Bulk modulus and elastic constant C33 of crystals that contain gallium

We calculated bulk modulus and elastic constant C33 for 6 crystals that contain gallium with AM05. VASP 6.6.1 was used for all runs. The results are listed below.

| crystal | structure | bulk modulus (GPa) | C33 (GPa) |
|---|---|---|---|
| ScGaCu2O4 | P-3m1 | 149.65 | 432.7 |
| GaInCu2O4 | P-3m1 | 141.65 | 405.7 |
| GaN | wurtzite | 186.19 | 381.1 |
| GaP | wurtzite | 82.90 | 186.3 |
| AlGa2As3 | I-4m2 | 68.20 | 107.5 |
| AlGa2Sb3 | I-4m2 | 50.44 | 79.9 |

- Of all crystals listed, ScGaCu2O4 has the highest elastic constant C33 (432.7 GPa) and AlGa2Sb3 the lowest (79.9 GPa).
- The bulk modulus and the elastic constant C33 tend to increase together in this table.
- An exception: GaN has a higher bulk modulus than ScGaCu2O4 (186.19 GPa against 149.65 GPa), yet its elastic constant C33 of 381.1 GPa is lower than the 432.7 GPa of ScGaCu2O4.